# Computed band gap, maximum zone-centre phonon frequency without LO shift and bulk modulus of crystals that contain bromine

Here I collect 6 crystals that contain bromine and give their band gap, maximum zone-centre phonon frequency without LO shift and bulk modulus, each calculated with PBEsol using VASP 6.6.1.

```
crystal            band gap (eV)  max. phonon at Γ, no LO shift (cm⁻¹)  bulk modulus (GPa)
Ni2AsBr (P-4m2)             0.00                                 325.4                81.4
Cs2TeBr6 (Fm-3m)            1.91                                 193.1                11.6
SrCaAsBr (P4/mmm)           0.00                                 173.7                40.8
CsBaBr3 (Pnma)              4.36                                 146.9                14.7
KBr (CsCl type)             3.95                                  90.0                18.5
BaSbBr (Fdd2)               0.00                                 112.7                27.5
```

On the whole, the band gap is smaller where the bulk modulus is higher, though not in every case. Compare CsBaBr3 with Cs2TeBr6. Although CsBaBr3 has the higher bulk modulus, 14.7 GPa against 11.6 GPa, its band gap of 4.36 eV is larger than that of Cs2TeBr6, 1.91 eV.